# Results for crystals that contain aluminium: volume per atom, Fermi velocity and density of states near the Fermi level

For 10 crystals that contain aluminium, the volume per atom, Fermi velocity and density of states near the Fermi level were calculated with PBE, using CP2K, and the results are collected in the table.

| crystal | volume per atom (Å³) | mean Fermi velocity (×10⁵ m/s) | DOS within 0.2 eV of the Fermi level (states/eV per atom) |
|---|---|---|---|
| AlNi (WC type) | 12.6 | 6.0 | 0.40 |
| AlNiCu2 (P2/m) | 12.3 | 5.3 | 0.45 |
| ZrAlCN (P4/mmm) | 11.4 | 5.1 | 0.25 |
| NbAlRu2 (P4/mmm) | 14.9 | 4.4 | 0.32 |
| AlW3 (P2/m) | 15.7 | 4.0 | 0.65 |
| TaAl (C2/m) | 17.0 | 4.0 | 0.56 |
| TiAlCu2 (P4mm) | 14.0 | 3.7 | 0.64 |
| AlOs2Mo (Heusler) | 14.4 | 3.5 | 0.62 |
| TiAl (Cmcm) | 16.5 | 3.3 | 0.79 |
| TiAlAgPd (F-43m) | 16.0 | 2.4 | 0.60 |

Of all crystals in the table, TaAl has the largest volume per atom, at 17.0 Å³, and ZrAlCN the smallest, at 11.4 Å³. As a rule, where the volume per atom is larger, the Fermi velocity is lower. TaAl and AlOs2Mo go against this tendency: TaAl has the larger volume per atom (17.0 Å³ against 14.4 Å³), yet its Fermi velocity is higher, 4.0 ×10⁵ m/s against 3.5 ×10⁵ m/s.